We calculated the densities of states near the Fermi level of 10 crystals that contain nitrogen with PBE. The runs were done in VASP. The table shows the results. The structures come from an earlier relaxation with PBEsol. Mean atomic mass is fixed by the formula. It is not an output of the calculations.

| crystal | structure | mean atomic mass (u) | DOS within 0.2 eV of the Fermi level (states/eV per atom) |
|---|---|---|---|
| In2PN | R3m | 68.7 | 0.1 |
| GaIn2SbN2 | P3m1 | 74.9 | 0.2 |
| Hf2CN | P-3m1 | 95.7 | 0.3 |
| Nb6CN2 | P312 | 66.4 | 0.3 |
| TaWMo2N4 | P3m1 | 76.6 | 0.3 |
| TiMo3N2 | Imm2 | 60.6 | 0.4 |
| ZrHfTi2N4 | Cmmm | 52.7 | 0.4 |
| TaMoN2 | P4/mmm | 76.2 | 0.6 |
| WMoN | I-4m2 | 97.9 | 0.6 |
| Mo2N | I4_1/amd | 68.6 | 0.7 |

The density of states near the Fermi level is highest for Mo2N (0.7 states/eV per atom) and lowest for In2PN (0.1 states/eV per atom). Knowing the density of states near the Fermi level does not help to predict the mean atomic mass in this set. The mean density of states near the Fermi level is 0.5 states/eV per atom for the crystals that contain molybdenum. There are 5 of them. The mean for all other crystals is 0.3 states/eV per atom.